## Calculated density of states near the Fermi level, heat capacity at 300 K and Poisson's ratio of crystals that contain copper

The table lists the density of states near the Fermi level, heat capacity at 300 K and Poisson's ratio of 10 crystals that contain copper. All values were calculated with PBEsol in VASP.

```
crystal	structure	DOS within 0.2 eV of the Fermi level (states/eV per atom)	isobaric heat capacity at 300 K (J/(K·mol of atoms))	Poisson's ratio
CuPdSb2	P-3m1	0.4	25.0	0.36
Cu3Pd	Cu3Au type	0.4	24.4	0.35
Al2CuRh	Heusler	0.4	23.6	0.35
Al2CuPt	P-6m2	0.3	23.9	0.34
ZrZnCu2	Heusler	0.3	24.5	0.35
AlCuAg	P3m1	0.3	24.6	0.35
AlCuPt	Imm2	0.3	23.9	0.34
Al2Cu	antifluorite	0.3	23.0	0.26
Li2CuSn	F-43m	0.3	23.0	0.24
LiCu2P2	I4/mmm	0.2	23.3	0.33
```

A higher heat capacity at 300 K usually means a higher Poisson's ratio in this table. The link is a tendency, not an exact one. One exception is Al2CuPt against Al2CuRh. Al2CuPt has the higher heat capacity at 300 K (23.9 J/(K·mol of atoms) against 23.6 J/(K·mol of atoms)). Yet its Poisson's ratio is lower: 0.34 against 0.35.